This table collects 16 crystals that contain nitrogen together with their basal-plane phonon-limited resistivity at 300 K, Young's modulus and bulk modulus. The values come from calculations with PBEsol, run in the unnamed plane-wave code.

```
crystal            basal-plane phonon-limited resistivity at 300 K (μΩ cm)  Young's modulus (GPa)  bulk modulus (GPa)
Ti3Al2RuN2 (P3m1)                                                    79.86                  245.3               163.2
Nb2Mo3N5 (P-6m2)                                                     42.93                  507.7               360.7
Ta2WCN2 (P-6m2)                                                      37.36                  540.3               355.0
ZrNbCN (P3m1)                                                        27.90                  404.5               283.3
TaMo3N4 (P-6m2)                                                      23.98                  597.2               374.2
HfTi2C2N (I4mm)                                                      21.49                  478.3               264.2
TaNbCN (P-6m2)                                                       20.09                  477.2               320.2
TaNb4C2N3 (P-6m2)                                                    19.83                  480.8               319.3
TaWCN (P-6m2)                                                        18.00                  605.6               369.2
ZrNb3N4 (P-6m2)                                                      17.47                  491.7               319.8
TiW2CN2 (P-6m2)                                                      16.51                  647.9               365.2
Zr2HfCN2 (P3m1)                                                      13.72                  436.9               261.7
NbMo2CN2 (P-6m2)                                                     13.46                  600.1               365.9
Hf2TiC2N (P3m1)                                                      13.26                  468.9               259.1
ZrHfAlN3 (I4mm)                                                      12.35                  458.7               261.1
ZrHf2C2N (P3m1)                                                       9.55                  466.1               254.6
```

If you compare the basal-plane phonon-limited resistivity at 300 K with the bulk modulus, no clear pattern shows up in this table. For Zr2HfCN2, the basal-plane phonon-limited resistivity at 300 K is 13.72 μΩ cm and the bulk modulus is 261.7 GPa. For NbMo2CN2, the basal-plane phonon-limited resistivity at 300 K is close at 13.46 μΩ cm, but the bulk modulus is clearly different at 365.9 GPa.